### Films that contain phosphorus: calculated ionisation energy and electron affinity

Each row of the table below is one of 9 films that contain phosphorus. The columns give the ionisation energy and electron affinity, which we calculated with HSE06@PBE in GPAW 26.7.0. Before these calculations, the crystal structures had been relaxed with PBE.

```
crystal            crystal structure    film  ionisation energy (eV)  electron affinity (eV)
GaPSe4(100)                      I-4  12.0 Å                   6.451                    4.24
Al3Ga2As3P2(100)                Imm2   8.0 Å                   5.773                    3.89
AlInAsP(11-20)                  P3m1  10.3 Å                   5.585                    3.72
Ga5InAs3P3(10-10)               P31m  12.0 Å                   5.522                    3.66
LiP5(100)                     Pna2_1   5.2 Å                   4.952                    3.62
Al4As3P(010)                      Cm   4.0 Å                   6.168                    3.44
LiBeP(100)                    P4/nmm   5.4 Å                   4.890                    3.41
Ca4AsPI2(010)                   C2/m   6.5 Å                   3.889                    2.53
K3P(0001)                   P6_3/mmc  15.2 Å                   2.548                    1.75
```

The ionisation energy and the electron affinity tended to move together. Crystals whose ionisation energy was higher mostly had an electron affinity that was larger. The trend did not hold for every pair. Al4As3P(010) had the higher ionisation energy (6.168 eV against 5.585 eV), yet its electron affinity (3.44 eV) was smaller than that of AlInAsP(11-20) (3.72 eV). The 3 crystals that contain gallium had a mean ionisation energy of 5.915 eV. For the other crystals the mean was 4.672 eV. Looking down the ionisation energy column, we found the largest value for GaPSe4(100) (6.451 eV) and the smallest for K3P(0001) (2.548 eV).